For 19 crystals of space group P4/mmm that contain bromine, the density and band gap listed in the table are results of calculations carried out with VASP at the PBEsol level. Only the mean atomic mass is independent of the calculations, being determined by the formula alone.

```
crystal     density (g/cm³)  band gap (eV)  mean atomic mass (u)
Cs3I2Br                4.67          3.776                   122
CsAgPb2Br6             4.87          0.838                   113
In2AsBr3               5.19          0.000                    91
Na2BrF                 2.92          4.490                    36
Y2AsBr3                4.60          0.000                    82
KBaI2Br                3.13          3.211                   102
CsPbI2Br               4.84          1.218                   135
Cs2GeSnBr6             4.37          0.000                    94
Sc2PBr                 4.62          0.000                    50
Rb2GeSnBr6             3.95          0.000                    84
CsBr2Cl                2.96          1.690                    82
Li2PdBr4               4.20          0.452                    63
LuBi2BrO4              9.15          1.206                    92
Tl2IBr                 6.66          1.481                   154
KBr2Cl                 2.55          1.491                    59
RbAgBr2                4.76          0.999                    88
Li4BrCl3               2.49          3.265                    27
CsGeBrCl2              3.96          0.311                    71
Ag2PdBr4               6.13          0.177                    92
```

On the whole, the density and the mean atomic mass rise together: where the density is higher, the mean atomic mass is usually higher too. One departure from the trend concerns Sc2PBr and KBaI2Br. Although the density of Sc2PBr is higher, at 4.62 g/cm³ compared with 3.13 g/cm³, its mean atomic mass is lower, 50 u against 102 u.

The heavier atoms of KBaI2Br are more than offset by the larger space each occupies, 54.1 Å³ compared with 18.0 Å³ for Sc2PBr, and this is why KBaI2Br is the less dense of the two. Li4BrCl3 has the lowest density in the table, 2.49 g/cm³, whereas that of LuBi2BrO4, 9.15 g/cm³, is the highest.